**Volume per atom, maximum zone-centre phonon frequency without LO shift and density of crystals that contain rhenium from calculation**

Using UPET with PET-MAD-S 1.6, we calculated the volume per atom, maximum zone-centre phonon frequency without LO shift and density of 11 crystals that contain rhenium, and the results are collected in the table. Only the formula is needed for the mean atomic mass, so it is not a result of the calculations.

| crystal | volume per atom (Å³) | mean atomic mass (u) | max. phonon at Γ, no LO shift (cm⁻¹) | density (g/cm³) |
|---|---|---|---|---|
| ReW2 (Fmmm) | 15.510 | 184.6 | 177.5 | 19.77 |
| ReW7 (P-4m2) | 16.007 | 184.1 | 233.6 | 19.10 |
| VPtIrRe (Pmm2) | 14.136 | 156.1 | 239.4 | 18.34 |
| ReGe2 (I4/mmm) | 14.821 | 110.5 | 243.6 | 12.38 |
| TiTaRe2 (P2/m) | 15.677 | 150.3 | 285.3 | 15.92 |
| ReWMoSe9 (P3m1) | 30.839 | 98.1 | 307.3 | 5.28 |
| ReMoO6 (Cmmm) | 14.618 | 47.3 | 922.0 | 5.37 |
| ReMoO6 (P2_1/m) | 13.410 | 47.3 | 928.7 | 5.85 |
| Re3MoO12 (P4/mmm) | 13.244 | 52.9 | 1048.5 | 6.63 |
| CsReN2F2 (C2/c) | 19.443 | 64.2 | 1071.2 | 5.48 |
| Re2N3F3 (C2) | 12.670 | 58.9 | 1139.3 | 7.72 |

Across the table, maximum zone-centre phonon frequency without LO shift mostly falls as mean atomic mass increases, so a higher mean atomic mass tends to mean a lower maximum zone-centre phonon frequency without LO shift. CsReN2F2 and ReMoO6 (Cmmm) run against this tendency: CsReN2F2 has the higher mean atomic mass of the two (64.2 u against 47.3 u), yet its maximum zone-centre phonon frequency without LO shift is higher (1071.2 cm⁻¹ against 922.0 cm⁻¹). Splitting the table, the 3 crystals that contain oxygen average 966.4 cm⁻¹ in maximum zone-centre phonon frequency without LO shift, while the others average 462.1 cm⁻¹.